Calculated values: minimum direct gap, electron affinity and ionisation energy of films with (11-20) faces that contain arsenic

We calculated the minimum direct gap, electron affinity and ionisation energy of 8 films with (11-20) faces that contain arsenic with HSE06 in the unnamed plane-wave code. The table collects the results. Structural relaxation was carried out beforehand with r2SCAN.

| crystal | crystal structure | film | minimum direct gap (eV) | electron affinity (eV) | ionisation energy (eV) |
|---|---|---|---|---|---|
| CuSiAsS(11-20) | R3m | 9.4 Å | 1.25 | 4.711 | 5.70 |
| Ga2In3As3P2(11-20) | R3m | 6.2 Å | 1.29 | 4.422 | 5.47 |
| Al3InBAs5(11-20) | R3m | 5.9 Å | 0.62 | 4.410 | 5.02 |
| CuGeAsSe(11-20) | R3m | 3.9 Å | 1.72 | 4.007 | 5.71 |
| GaInAs2(11-20) | R3m | 10.4 Å | 1.47 | 3.860 | 5.27 |
| Ga3InSb2As2(11-20) | P3m1 | 10.7 Å | 1.18 | 3.834 | 5.02 |
| AlGa4As5(11-20) | R3m | 8.0 Å | 2.12 | 3.791 | 5.47 |
| BaHfAs2(11-20) | R-3m | 8.0 Å | 0.78 | 2.853 | 3.64 |

The crystals with a larger minimum direct gap mostly also have a higher ionisation energy. GaInAs2(11-20) runs against this tendency: its minimum direct gap is larger than that of CuSiAsS(11-20) (1.47 eV vs. 1.25 eV), but its ionisation energy is lower (5.27 eV vs. 5.70 eV). Of all entries, AlGa4As5(11-20) has the largest minimum direct gap and Al3InBAs5(11-20) the smallest minimum direct gap, with 2.12 eV and 0.62 eV. Crystals that contain gallium (4 in the table) average 1.52 eV in minimum direct gap, the others 1.09 eV.